**Crystals that contain lead: band gap, volume per atom and density**

This table gives band gap, volume per atom and density for 9 crystals that contain lead. They were computed in SIESTA at the vdW-DF-C09 level. The mean atomic mass is not a calculated result but follows from the formula.

| crystal | mean atomic mass (u) | band gap (eV) | volume per atom (Å³) | density (g/cm³) |
|---|---|---|---|---|
| ZrTi2Pb3O9 (Pmm2) | 64 | 2.158 | 13.199 | 7.99 |
| TiSiPb2O6 (P4/mmm) | 59 | 1.065 | 11.311 | 8.61 |
| SnPbBr6 (P312) | 101 | 0.891 | 33.959 | 4.92 |
| PbH2 (Pnma) | 70 | 0.646 | 15.780 | 7.34 |
| Ni3Pt3Pb2 (P-4m2) | 147 | 0.000 | 15.447 | 15.80 |
| Ba2SnPbO6 (P4/mmm) | 70 | 0.000 | 15.369 | 7.53 |
| SnPbSb2 (R3m) | 142 | 0.000 | 40.022 | 5.91 |
| SrLi2PbN2 (Fmmm) | 56 | 0.000 | 17.611 | 5.29 |
| Ge2SnPb2C (P3m1) | 115 | 0.000 | 25.262 | 7.56 |

SnPbSb2 has the largest volume per atom, 40.022 Å³, while TiSiPb2O6 has the smallest, 11.311 Å³. Where the density is higher, the volume per atom is mostly smaller. The tendency does not hold for Ni3Pt3Pb2 and ZrTi2Pb3O9. Although the density of Ni3Pt3Pb2, 15.80 g/cm³, is higher than that of ZrTi2Pb3O9, 7.99 g/cm³, its volume per atom of 15.447 Å³ is larger than the 13.199 Å³ of ZrTi2Pb3O9. Ni3Pt3Pb2 has the larger volume per atom yet is the denser of the two. Its atoms are heavier on average, 147 u against 64 u for ZrTi2Pb3O9. Since density is mean atomic mass divided by volume per atom, this difference in mass accounts for the higher density. Ge2SnPb2C compared with PbH2 gives a second exception. Its density is higher (7.56 g/cm³ against 7.34 g/cm³), and its volume per atom is nevertheless larger (25.262 Å³ against 15.780 Å³). Ge2SnPb2C is denser than PbH2 even with a larger volume per atom. Density equals mean atomic mass over volume per atom, and the atoms of Ge2SnPb2C are heavier on average (115 u against 70 u). That mass difference is the cause. The mean volume per atom is 28.653 Å³ for the 4 crystals that contain tin and 14.670 Å³ for the others.